Table of change in volume per atom and maximum gap near the Fermi level for point defects in crystals that contain silicon

I ran r2SCAN calculations in the unnamed code for 7 point defects in crystals that contain silicon, and the table gives their change in volume per atom and maximum gap near the Fermi level.

```
crystal    crystal structure                      defect  change in volume (%)  max. gap near the Fermi level (eV)
BeAg2SiS4                I-4  Ge-doped, cell of 40 atoms                 0.675                                 2.4
SiC                   P6_3mc                     3.12% B                 0.723                                 1.4
Y2Si2O7               P2_1/m  Ga-doped, cell of 44 atoms                 1.029                                 5.6
Si                      Cmcm  Bi-doped, cell of 60 atoms                 1.107                                 0.5
Si3N4                 P6_3/m                    4.17% Nb                 1.816                                 2.1
Si7SnC8                F-43m                    3.12% As                 2.153                                 1.4
MgZnSi2N4               P2_1   S-doped, cell of 32 atoms                 4.806                                 3.4
```

The maximum gap near the Fermi level does not follow the change in volume per atom in any clear way here. At the top of the change in volume per atom range is S-doped MgZnSi2N4 with 4.806 %, and at the bottom is Ge-doped BeAg2SiS4 with 0.675 %.